Calculations with PET-OMat-S in UPET gave the mean nearest-neighbour distance and shear modulus of 17 crystals of space group C2/m, which are listed here.

| crystal | mean nearest-neighbour distance (Å) | shear modulus (GPa) |
|---|---|---|
| NbWSi4 | 2.65 | 145.8 |
| ZrHf3Ti2N6 | 2.21 | 141.6 |
| YSc5N6 | 2.24 | 141.5 |
| ZrSiGe4N8 | 1.94 | 136.4 |
| Zr2HfVN4 | 2.21 | 127.4 |
| FeNi2B3 | 1.96 | 121.4 |
| Y5InN6 | 2.42 | 98.4 |
| Fe3Co2 | 2.45 | 88.9 |
| NiCu2Pt | 2.55 | 68.0 |
| Ge5Pb | 2.55 | 26.4 |
| SrAl2Ga2 | 2.78 | 24.7 |
| Cu3Au4PdSn4 | 2.72 | 23.8 |
| Cd4Pt3 | 2.74 | 20.2 |
| Li4BrCl3 | 2.56 | 18.4 |
| LiTl2Bi3Se6 | 2.98 | 15.8 |
| Na5I2Cl3 | 2.90 | 10.5 |
| CsYAg8 | 2.91 | 9.8 |

Crystals with a higher shear modulus tend to have a smaller mean nearest-neighbour distance. The tendency does not hold for NbWSi4 and FeNi2B3. The shear modulus of NbWSi4 is higher, 145.8 GPa against 121.4 GPa, but its mean nearest-neighbour distance, 2.65 Å, is larger than that of FeNi2B3, 1.96 Å. The shear modulus ranges from 9.8 GPa for CsYAg8 to 145.8 GPa for NbWSi4.